The values of formation energy and effective electron mass shown here for 14 crystals that contain tin were obtained from calculations with r2SCAN, run in GPAW 26.7.0. The mean atomic mass in the table comes from the formula of each crystal rather than from the calculations.

```
crystal        structure  formation energy (eV/atom)  electron mass (mₑ)  mean atomic mass (u)
Cs2Sn2IBr4Cl      P4/mmm                      −1.447                0.14                  98.5
TiSi2Ge4SnO16       Pmm2                      −2.196                1.33                  32.1
CsSnI2Br            Imma                      −1.291                0.09                 117.1
Cd2Sn3O8            C2/m                      −1.661                0.24                  54.5
CsSnI2Cl          P4/mmm                      −1.337                0.09                 108.2
BaSr2Sn3O9         P-3m1                      −2.454                0.22                  54.2
SnSiO4              Pmma                      −2.083                0.55                  35.1
TiSnS4              Imma                      −0.961                0.24                  49.1
K2SnCl6           P2_1/c                      −1.728                0.78                  45.5
Si2SnO6             C222                      −2.409                0.62                  30.1
GeSnTeSe             R3m                      −0.213                0.24                  99.5
Ti2SnPb3O9          Pmm2                      −2.204                0.67                  65.3
MgSnTeSe            P3m1                      −0.645                0.15                  87.4
SnO2               Fd-3m                      −1.618                0.29                  50.2
```

As a rule, though not without exceptions, the mean atomic mass is lower for crystals whose effective electron mass is larger. The comparison of Ti2SnPb3O9 with TiSnS4 runs against the tendency: the effective electron mass of Ti2SnPb3O9 is larger (0.67 mₑ against 0.24 mₑ), whereas its mean atomic mass is higher (65.3 u against 49.1 u).